Results for arsenic-doped crystals: density of states near the Fermi level, distance to the site's neighbours and change in volume per atom

Below are 10 arsenic-doped crystals with their density of states near the Fermi level, distance to the site's neighbours and change in volume per atom, each calculated with PBE using VASP.

```
crystal  crystal structure                                                             defect  DOS within 0.4 eV of the Fermi level (states/eV per atom)  mean distance to neighbours (Å)  change in volume (%)
NbSiC2                 R3m                                         As-doped, cell of 28 atoms                                                        0.4                           2.3549                   4.1
PdPtSi        half-Heusler                                         As-doped, cell of 24 atoms                                                        0.5                           2.5456                   1.4
Si                I4_1/amd                                         As-doped, cell of 32 atoms                                                        0.4                           2.6415                   1.0
PtIrSi2             Pmn2_1                                         As-doped, cell of 32 atoms                                                        0.2                           2.6505                   0.8
LiPd3           Cu3Au type                                         As-doped, cell of 32 atoms                                                        0.8                           2.7593                   0.7
ZrCuSi2             P4/nmm  As-doped, −1% biaxial strain in the (001) plane, cell of 32 atoms                                                        0.3                           2.4948                   0.6
PdIrGe               P-62m                                         As-doped, cell of 27 atoms                                                        0.7                           2.6701                   0.1
GaPt6Sn             P4/mmm                                         As-doped, cell of 32 atoms                                                        0.4                           2.8362                  −0.2
NbSnS2            P6_3/mmc                                         As-doped, cell of 32 atoms                                                        0.3                           2.7070                  −0.5
NaAu2          cubic Laves                                         As-doped, cell of 24 atoms                                                        0.3                           3.2946                  −0.7
```

No crystal here exceeds As-doped NbSiC2 in change in volume per atom (4.1 %), and none falls below As-doped NaAu2 (−0.7 %). The table shows a tendency for the distance to the site's neighbours to be smaller when the change in volume per atom is larger.

Against the trend, the distance to the site's neighbours of As-doped Si is larger than that of As-doped ZrCuSi2, 2.6415 Å against 2.4948 Å, although its change in volume per atom is larger, 1.0 % against 0.6 %. The 5 crystals that contain silicon have a mean change in volume per atom of 1.6 %, the others a mean of −0.1 %.